The table lists density of states near the Fermi level and defect formation energy for 14 point defects in crystals that contain tin, all calculated with PBEsol in the unnamed plane-wave code.

<table>
<tr><th>crystal</th><th>crystal structure</th><th>defect</th><th>DOS within 0.4 eV of the Fermi level (states/eV per atom)</th><th>defect formation energy (eV)</th></tr>
<tr><td>AlCu6Sn</td><td>Pmm2</td><td>Cu vacancy (site 2 of 4), cell of 31 atoms</td><td>0.305</td><td>0.77</td></tr>
<tr><td>Cu2AuPd6Sn3</td><td>Pmmm</td><td>Cu vacancy, cell of 23 atoms</td><td>0.394</td><td>0.48</td></tr>
<tr><td>Cu2Ag10Sn3Sb</td><td>Pm</td><td>Sb-on-Sn antisite (site 3 of 3), cell of 32 atoms</td><td>0.242</td><td>0.26</td></tr>
<tr><td>EuSn3</td><td>Cu3Au type</td><td>Sn vacancy (site 2 of 2), cell of 31 atoms</td><td>1.205</td><td>0.40</td></tr>
<tr><td>Y4Sn3</td><td>I-43d</td><td>Sn-on-Y antisite, cell of 28 atoms</td><td>0.518</td><td>3.71</td></tr>
<tr><td>Pt2Sn3</td><td>P6_3/mmc</td><td>H interstitial, cell of 31 atoms</td><td>0.301</td><td>0.80</td></tr>
<tr><td>SnC</td><td>R3m</td><td>Sn vacancy (site 4 of 4), cell of 31 atoms</td><td>0.220</td><td>5.94</td></tr>
<tr><td>Si3GeSn</td><td>R3m</td><td>Ge vacancy (site 1 of 2), cell of 29 atoms</td><td>0.216</td><td>3.35</td></tr>
<tr><td>GeSn2Te4</td><td>C2/m</td><td>Ge vacancy, cell of 34 atoms</td><td>0.417</td><td>0.42</td></tr>
<tr><td>GeSnSb4Te8</td><td>P-1</td><td>Ge-on-Sb antisite (site 2 of 2), cell of 28 atoms</td><td>0.427</td><td>0.02</td></tr>
<tr><td>Si2GeSn</td><td>P3m1</td><td>Si-on-Ge antisite, cell of 36 atoms</td><td>0.086</td><td>0.04</td></tr>
<tr><td>AuSn2Sb2</td><td>P-1</td><td>Au interstitial, cell of 31 atoms</td><td>0.419</td><td>0.66</td></tr>
<tr><td>AgSnBi</td><td>R-3m</td><td>Ag-on-Sn antisite, cell of 24 atoms</td><td>0.273</td><td>0.45</td></tr>
<tr><td>In5Sn</td><td>R32</td><td>Sn-on-In antisite (next to 10 In and 2 Sn), +2% biaxial strain in the (0001) plane, cell of 24 atoms</td><td>0.476</td><td>0.00</td></tr>
</table>

The density of states near the Fermi level does not follow the defect formation energy in any obvious way across these crystals. Of all entries, the Sn vacancy in SnC shows the highest defect formation energy (5.94 eV) and the Sn-on-In antisite in In5Sn the lowest (0.00 eV).